### Calculated mean nearest-neighbour distance, density and formation energy of crystals that contain sulfur

The table lists the mean nearest-neighbour distance, density and formation energy of 14 crystals that contain sulfur. The values were calculated with PBE in GPAW 26.7.0.

```
crystal                    mean nearest-neighbour distance (Å)  density (g/cm³)  formation energy (eV/atom)
ZrHfTi2S8 (Cmm2)                                        2.3992              4.0                      -1.311
LaFeS3 (cubic perovskite)                               2.4858              5.0                      -1.073
NaVS2 (P-3m1)                                           2.5611              3.1                      -1.034
MgCr4S8 (R3m)                                           2.3857              3.4                      -0.739
Cr2S3 (R-3)                                             2.3891              3.8                      -0.716
ZnIn4HgS8 (F-43m)                                       2.5354              5.0                      -0.552
In2Cu2Se3S (C2)                                         2.4220              5.3                      -0.458
NiCuRh4S8 (F-43m)                                       2.2858              5.5                      -0.442
Cd2Hg2Se3S (Pm)                                         2.6402              6.4                      -0.428
In8Te6SeS (Cmm2)                                        2.9228              5.8                      -0.313
NaCu3Ru2S6 (C2/m)                                       2.2421              4.2                      -0.290
Sn3Te2S (I4/mmm)                                        3.0035              5.9                      -0.274
In2SnTe2S2 (I-4m2)                                      2.7129              5.6                      -0.231
Ge4Te2SeS (Pmm2)                                        2.6962              5.5                      -0.133
```

Crystals with a higher formation energy mostly have a higher density as well. The tendency does not hold for Ge4Te2SeS and Cd2Hg2Se3S. The formation energy of Ge4Te2SeS is higher: -0.133 eV/atom against -0.428 eV/atom. But its density is lower: 5.5 g/cm³ against 6.4 g/cm³.